The table below gives the distance to the site's neighbours, change in volume per atom and maximum atomic spin moment of 15 niobium-doped crystals that contain oxygen, calculated with PBEsol in the unnamed code.

```
crystal     crystal structure                      defect  mean distance to neighbours (Å)  change in volume (%)  max. spin moment of an atom (μB)
Mg2VO4                 spinel  Nb-doped, cell of 28 atoms                           1.8608                  2.27                             1.053
V2Mn2O7                  C2/m  Nb-doped, cell of 33 atoms                           1.8646                  2.45                             3.718
Zr3TiO8                 P-43m  Nb-doped, cell of 48 atoms                           1.9147                  0.42                             0.205
ZrTiO4                   C2/m  Nb-doped, cell of 36 atoms                           1.9655                  1.26                             0.135
VO2                      Pnma  Nb-doped, cell of 24 atoms                           1.9933                  3.22                             1.056
GeO2                   rutile  Nb-doped, cell of 24 atoms                           1.9990                  3.73                             0.461
Ni3TeO6                    R3  Nb-doped, cell of 40 atoms                           2.0057                 -0.96                             1.551
Hf3SiO8                  Immm  Nb-doped, cell of 48 atoms                           2.0275                  2.20                             0.317
Al2O3                    R-3c  Nb-doped, cell of 70 atoms                           2.0904                  1.74                             1.058
Hf3N2O3                  Cmcm  Nb-doped, cell of 32 atoms                           2.0942                 -0.35                             0.390
HfO2                   Pca2_1  Nb-doped, cell of 24 atoms                           2.1150                 -0.61                             0.423
Zr2HfTiO8               I-42m  Nb-doped, cell of 60 atoms                           2.1505                 -0.39                             0.448
LiTaO3                    R3c  Nb-doped, cell of 40 atoms                           2.1613                  1.09                             0.734
ZrHfSiGeO8                I-4  Nb-doped, cell of 48 atoms                           2.1701                 -0.54                             0.495
Y2O3                     C2/m  Nb-doped, cell of 30 atoms                           2.2797                 -1.57                             0.926
```

If you look for a link between change in volume per atom and maximum atomic spin moment in these data, you will not find a clear one. Among the crystals that contain vanadium, of which there are 3, the maximum atomic spin moment averages 1.942 μB. The rest of the table averages 0.595 μB. If we sort the table by maximum atomic spin moment, Nb-doped V2Mn2O7 comes out on top with 3.718 μB and Nb-doped ZrTiO4 at the bottom with 0.135 μB.